Calculated formation energies for crystals that contain yttrium

This brief covers 9 crystals that contain yttrium. The formation energies in the table come from my PBEsol calculations in VASP 6.6.1. The mean atomic mass is not a calculated result. It follows directly from the formula.

| crystal | structure | mean atomic mass (u) | formation energy (eV/atom) |
|---|---|---|---|
| Na3YIn2S6 | C2/m | 48 | −1.214 |
| YScGa2N4 | P4/mmm | 41 | −0.892 |
| Y2Sc5N7 | C2/m | 36 | −1.986 |
| YAl3Ag2 | P6/mmm | 64 | −0.328 |
| YNb3Mn3Ge6 | P6mm | 74 | −0.368 |
| YScN2 | Fd-3m | 40 | −1.939 |
| Cs6YSc2As3Se3 | P-62m | 96 | −0.631 |
| YScIn2N4 | Imma | 52 | −0.875 |
| Y3Sc2GaN6 | Cm | 43 | −1.577 |

I find the highest formation energy for YAl3Ag2 (−0.328 eV/atom) and the lowest for Y2Sc5N7 (−1.986 eV/atom). On the whole, the formation energy follows the mean atomic mass: a higher mean atomic mass mostly comes with a higher formation energy.

I note an exception in Cs6YSc2As3Se3 and YAl3Ag2. The mean atomic mass is 96 u for Cs6YSc2As3Se3 and 64 u for YAl3Ag2, and the formation energy is −0.631 eV/atom and −0.328 eV/atom, so the formation energy of Cs6YSc2As3Se3 is lower. Mean formation energy: −1.454 eV/atom for the 5 crystals that contain nitrogen, −0.635 eV/atom for all others.